**Calculated band gaps of crystals of space group P3m1**

The table below gives the band gaps of 15 crystals of space group P3m1, calculated with AM05 in Elk 10.4.9. All crystal structures were relaxed beforehand with r2SCAN. The column of mean atomic mass follows directly from each formula rather than from the calculations.

```
crystal        band gap (eV)  mean atomic mass (u)
GaAlAs2                 0.75                  61.6
GaInAs2                 0.00                  83.6
CuPdSnBi                0.00                 124.4
AlGaBi2                 0.00                 128.7
AlInAsP                 0.82                  61.9
Si3Sn2C                 0.00                  55.6
Al3SbAs2                0.58                  58.8
AlInSbAs                0.00                  84.6
GaAlSb2                 0.16                  85.1
Be2Hg2SeS3              0.46                  74.3
InCuPdBi                0.00                 123.4
GaAlP2                  1.46                  39.7
Zn3BeS4                 2.61                  41.7
InCu2Pd2SnBi2           0.00                 123.9
GaInP2                  0.64                  61.6
```

The mean atomic masses and band gaps broadly run in opposite directions: crystals with a higher mean atomic mass mostly show a smaller band gap. Compare Be2Hg2SeS3 with Si3Sn2C: the mean atomic mass is 74.3 u for Be2Hg2SeS3 and 55.6 u for Si3Sn2C, so higher for Be2Hg2SeS3, whereas the band gap of Be2Hg2SeS3, 0.46 eV, is larger than that of Si3Sn2C, 0.00 eV. Of the crystals listed, 4 contain bismuth. Their mean band gap is 0.00 eV, compared with 0.68 eV for the others.